## A look at defect formation energy, outward shift of the neighbours and gap between filled and empty levels in point defects in crystals that contain zinc

Collected below are 8 point defects in crystals that contain zinc and their defect formation energy, outward shift of the neighbours and gap between filled and empty levels, each value the result of a PBEsol calculation in VASP.

```
crystal      crystal structure                                                       defect  defect formation energy (eV)  mean outward shift of neighbours (Å)  gap between filled and empty levels (eV)
MgZnGe2O6                   R3                                 Mg vacancy, cell of 39 atoms                          9.06                                  0.07                                      0.00
MgZnSi2O6                   R3                                 Mg vacancy, cell of 39 atoms                          8.70                                  0.07                                      0.00
ZnAl4CdO8                F-43m          O vacancy (next to 3 Al and 1 Zn), cell of 27 atoms                          5.92                                 -0.07                                      1.99
Rb2CaZnF6               P4/mmm                   F vacancy (next to 1 Zn), cell of 29 atoms                          5.59                                 -0.17                                      0.10
Zn3Cd3Te5Se               P3m1  Te-on-Zn antisite (next to 1 Se and 3 Te), cell of 36 atoms                          2.28                                  0.30                                      0.28
HfZn2GeO6                   R3            Ge-on-Zn antisite (site 1 of 2), cell of 40 atoms                          2.07                                  0.21                                      1.85
ZnSe2                     Pa-3                                 Zn vacancy, cell of 23 atoms                          1.83                                 -0.03                                      0.00
Zn2BeCd3S6                P3m1            Zn-on-Cd antisite (site 2 of 3), cell of 36 atoms                         -0.55                                 -0.16                                      1.41
```

Knowing the defect formation energy of a crystal here says little about its outward shift of the neighbours. Looking at outward shift of the neighbours alone, the Te-on-Zn antisite in Zn3Cd3Te5Se leads with 0.30 Å, and the F vacancy in Rb2CaZnF6 trails with -0.17 Å.